For 14 crystals that contain oxygen, volume per atom and band gap were computed with CP2K at the PBE level and are collected below.

| crystal | structure | volume per atom (Å³) | band gap (eV) |
|---|---|---|---|
| RbKCd2O3 | R-3m | 30.105 | 0.00 |
| HfSi3O8 | P2/m | 9.143 | 1.94 |
| WSiO4 | Cmmm | 9.545 | 0.00 |
| SiGeSnPbO8 | P2 | 11.066 | 0.33 |
| Hf3TiO8 | P2/m | 12.065 | 2.21 |
| CrW2O9 | Cmmm | 14.433 | 0.00 |
| SnPbBi2O6 | P4/mmm | 17.036 | 0.00 |
| Hf2N2O | Cmc2_1 | 19.992 | 3.39 |
| ZrSiO4 | Amm2 | 23.809 | 4.94 |
| PdO2 | rutile | 11.265 | 0.00 |
| CaZr2ZnO6 | P4/mmm | 14.161 | 0.00 |
| TiSnO4 | P2_1/c | 10.761 | 1.70 |
| WSnO5 | Amm2 | 14.498 | 0.20 |
| ZrWO5 | Amm2 | 14.463 | 0.15 |

A mean band gap of 2.51 eV is found for the 3 crystals that contain hafnium. The remaining crystals average 0.67 eV. The tabulated values show no consistent link between band gap and volume per atom. Measured volumes are usually slightly smaller than those from PBE, so the calculated densities are slightly low.